This table gives calculated densities for 16 crystals of two elements. The method is PBE, and the calculations were done in VASP. The mean atomic mass is taken from the formula of each crystal. It is not a result of the calculations.

| crystal | density (g/cm³) | mean atomic mass (u) |
|---|---|---|
| RuSi6 (Fm-3m) | 4.32 | 39 |
| Ti2Os (antifluorite) | 8.60 | 95 |
| Si3Ge (Fm-3m) | 4.15 | 39 |
| Ta4Ag (Pm-3m) | 12.24 | 166 |
| Nb3As2 (R-3m) | 7.69 | 86 |
| Cs2Cd (P6_3/mmc) | 2.68 | 126 |
| MnSi (P2_13) | 5.99 | 42 |
| Li2H (P6_3/mmc) | 0.71 | 5 |
| Mg5Te (R32) | 2.90 | 42 |
| GaS2 (P6/mmm) | 3.80 | 45 |
| P4C (P1) | 2.02 | 27 |
| Cu2Cl (antifluorite) | 5.17 | 54 |
| MoSi5 (P4/mmm) | 3.08 | 39 |
| WSi5 (P6/mmm) | 5.98 | 54 |
| ZnMo3 (Cu3Au type) | 9.61 | 88 |
| CsSm3 (Pc) | 6.31 | 146 |

The density is highest for Ta4Ag, at 12.24 g/cm³, and lowest for Li2H, at 0.71 g/cm³. The density mostly follows the mean atomic mass. A higher mean atomic mass usually comes with a higher density. Not every crystal fits. Cs2Cd has the higher mean atomic mass (126 u, against 42 u for MnSi) but the lower density (2.68 g/cm³, against 5.99 g/cm³). Cs2Cd has the heavier atoms, yet it is the less dense of the two. The reason is that its atoms take up more room: 78.2 Å³ per atom against 11.5 Å³ for MnSi.